For 12 crystals of space group I4/mmm that contain gallium, the elastic constant C44, elastic constant C11 and density were computed with PBEsol. The program used was the unnamed code. The table summarises the results.

```
crystal,C44 (GPa),C11 (GPa),density (g/cm³)
Sc2GaC2,74,244,4.55
YSc2GaN4,128,332,5.41
Sc2Ga2As3N,37,211,5.57
Sc2Ga4FeGe2,39,168,6.30
Ba3Ga2O6,45,156,6.44
Ti2GaCu,110,185,6.59
V2Ga,119,256,7.06
Ga3InN4,170,320,7.67
Cr2Ga,101,356,7.95
GaNi7P2,101,311,7.96
GaCu2,74,133,8.77
TaGa3,77,248,10.52
```

The table suggests a connection between elastic constant C11 and elastic constant C44. Crystals with a higher elastic constant C11 usually show a higher elastic constant C44 as well. The tendency does not hold for every pair. Compare Sc2Ga2As3N and GaCu2: Sc2Ga2As3N has the higher elastic constant C11 (211 GPa against 133 GPa), while its elastic constant C44 is lower (37 GPa against 74 GPa). Of the crystals in the table, Cr2Ga has the highest elastic constant C11, 356 GPa, and GaCu2 has the lowest, 133 GPa.